Below, the distance to the site's neighbours, change in volume per atom and gap between filled and empty levels of 10 point defects in crystals that contain oxygen are shown. These values were obtained from r2SCAN+rVV10 calculations in the unnamed code.

```
crystal    crystal structure                      defect  mean distance to neighbours (Å)  change in volume (%)  gap between filled and empty levels (eV)
Ba2In2O5                Ima2  Se-doped, cell of 36 atoms                             2.51                   4.3                                      1.18
InO                   I4/mmm                      25% Pb                             2.30                   9.4                                      0.00
ZnGa2O4               spinel  Pb-doped, cell of 28 atoms                             2.25                   5.1                                      0.00
Sr2NbAlO6              Fm-3m  Cl-doped, cell of 40 atoms                             2.25                   3.5                                      0.00
ZrO2                  P2_1/c                      25% Ru                             2.16                  -1.6                                      0.19
ScNbO4                  P2/c  Sn-doped, cell of 48 atoms                             2.06                   0.6                                      0.00
TiO2                I4_1/amd                     12.5% H                             2.00                   0.3                                      0.00
Ta2O5                   Pmmn                    12.5% Sb                             1.97                  -0.3                                      2.75
WO3                   P6/mmm                    11.1% Ag                             1.96                   0.0                                      0.00
Li2GeO3               Cmc2_1  Si-doped, cell of 36 atoms                             1.65                  -1.3                                      4.59
```

On the whole, the change in volume per atom is larger in crystals whose distance to the site's neighbours is larger. The trend is not without exceptions. Against this tendency, the change in volume per atom of ZrO2 with 25% Ru (-1.6 %) is smaller than that of WO3 with 11.1% Ag (0.0 %), although ZrO2 with 25% Ru has a larger distance to the site's neighbours (2.16 Å against 1.96 Å). At the top of the range in distance to the site's neighbours stands Se-doped Ba2In2O5, with 2.51 Å. At the bottom stands Si-doped Li2GeO3, with 1.65 Å.